## Minimum direct gaps for a set of crystals that contain selenium

Listed below are 10 crystals that contain selenium with their minimum direct gaps. These are calculated values, obtained with PBEsol+D3(BJ) in Quantum ESPRESSO. The calculations used crystal structures that had previously been relaxed with PBEsol. The mean atomic mass follows from the formula alone and was not calculated.

| crystal | mean atomic mass (u) | minimum direct gap (eV) |
|---|---|---|
| Zn6TeSeS4 (P3m1) | 60.59 | 0.175 |
| Zn2SeS (P3m1) | 60.45 | 1.469 |
| Mg2TeSe (R3m) | 63.80 | 1.652 |
| Al2CdSe4 (I-4) | 68.89 | 2.005 |
| Al2CuAgSe4 (I-4) | 67.66 | 0.875 |
| Mg3ZnSe4 (C2/m) | 56.77 | 1.085 |
| BeCd3Se2S2 (Cmm2) | 71.04 | 1.262 |
| Zn3SeS2 (P3m1) | 56.54 | 1.520 |
| InSe (Pnnm) | 96.90 | 1.006 |
| Cd3SeS2 (P3m1) | 80.05 | 0.659 |

As far as this table shows, the minimum direct gap gives no clear indication of the mean atomic mass. At 2.005 eV, the minimum direct gap of Al2CdSe4 is the largest in the table. That of Zn6TeSeS4, at 0.175 eV, is the smallest.